Estimated Vickers hardness and longitudinal speed of sound of crystals of two elements

The values below are calculated, not measured. They give the estimated Vickers hardness and longitudinal speed of sound of 8 crystals of two elements, from PET-OMat-S runs in UPET.

```
crystal         estimated Vickers hardness (GPa)  longitudinal speed of sound (km/s)
GaN (wurtzite)                                18                                 7.4
Si9Ge (R3m)                                    9                                 7.9
Si5Ge7 (P3m1)                                  8                                 5.8
SiGe2 (P3m1)                                   7                                 5.6
Si5Sn (P3m1)                                   7                                 6.6
Si3Sn (Cmcm)                                   7                                 6.0
Sn3N4 (I-43d)                                  7                                 4.8
Ge4Sn (I-4m2)                                  5                                 4.3
```

Si9Ge has the highest longitudinal speed of sound in the table, 7.9 km/s. Ge4Sn has the lowest, 4.3 km/s. Crystals with a higher estimated Vickers hardness mostly have a higher longitudinal speed of sound as well. There are exceptions. Compare Si5Ge7 and Si5Sn: estimated Vickers hardness 8 GPa and 7 GPa, longitudinal speed of sound 5.8 km/s and 6.6 km/s. Here the crystal with the higher estimated Vickers hardness has the lower longitudinal speed of sound, against the trend. Split the table in two. The 4 crystals that contain tin have a mean longitudinal speed of sound of 5.4 km/s. The remaining ones average 6.7 km/s.